For 14 crystals that contain chlorine, the minimum direct gaps were calculated with PBE+D3(BJ) in VASP. The values are collected in the following table. All calculations start from structures relaxed beforehand with PBEsol. Unlike the other columns, the mean atomic mass is obtained from the formula rather than from the calculations.

| crystal | structure | mean atomic mass (u) | minimum direct gap (eV) |
|---|---|---|---|
| Li5BrCl4 | I4/mmm | 26 | 6.088 |
| Li6ICl5 | Cmmm | 29 | 5.630 |
| KCl | rock salt | 37 | 5.303 |
| BaCl2 | Pnma | 69 | 5.032 |
| Na5BrCl4 | I4/mmm | 34 | 4.793 |
| K6ICl5 | Cmmm | 45 | 4.645 |
| Na2BrCl | P4/mmm | 40 | 4.637 |
| Na5BrCl4 | R-3m | 34 | 4.292 |
| Rb2CdCl4 | I4/mmm | 61 | 3.769 |
| Ag6ICl5 | Cmmm | 79 | 2.386 |
| Hg2P3Cl | C2/c | 88 | 1.676 |
| Cu5BrCl4 | I4/mmm | 54 | 1.441 |
| CuCl | wurtzite | 49 | 0.695 |
| Cu2ICl | P3m1 | 72 | 0.568 |

With 6.088 eV, the minimum direct gap of Li5BrCl4 is the largest in the table. That of Cu2ICl, 0.568 eV, is the smallest. Crystals with a larger minimum direct gap tend to have a lower mean atomic mass. BaCl2 and Na5BrCl4 (R-3m) run against this tendency. BaCl2 has the larger minimum direct gap of the two (5.032 eV and 4.292 eV), while its mean atomic mass is higher (69 u and 34 u).